For 15 crystals of three elements, the table gives maximum atomic spin moment and band gap. Everything in it was computed with HSE06 in VASP. The atomic positions and cells were relaxed with PBE first, and the calculations here were run on those structures.

```
crystal,max. spin moment of an atom (μB),band gap (eV)
CoCO3 (R-3c),2.75,4.587
CrAuS2 (R-3m),3.10,1.700
VAsO4 (Cmcm),1.87,2.969
LiMn2Te4 (spinel),4.12,0.000
LiErO2 (I4_1/amd),2.96,5.355
MgCr4Se8 (R3m),3.24,0.000
Cr3MoO8 (Cmmm),2.78,0.000
CuClF (half-Heusler),0.53,0.000
Mn3SnO (P-4m2),4.30,0.000
Mn3AgN (P-4m2),3.99,0.000
RbMnF3 (cubic perovskite),4.65,4.217
BaVSe3 (P6_3/mmc),1.89,0.000
CrCuS2 (R3m),3.12,1.159
Li3CuF6 (Pna2_1),1.20,3.729
LiMnF3 (P6_322),4.65,5.018
```

In this set, knowing the maximum atomic spin moment doesn't tell you much about the band gap. Taking the 5 crystals that contain manganese as one group, their mean maximum atomic spin moment is 4.34 μB, while the other crystals average 2.34 μB.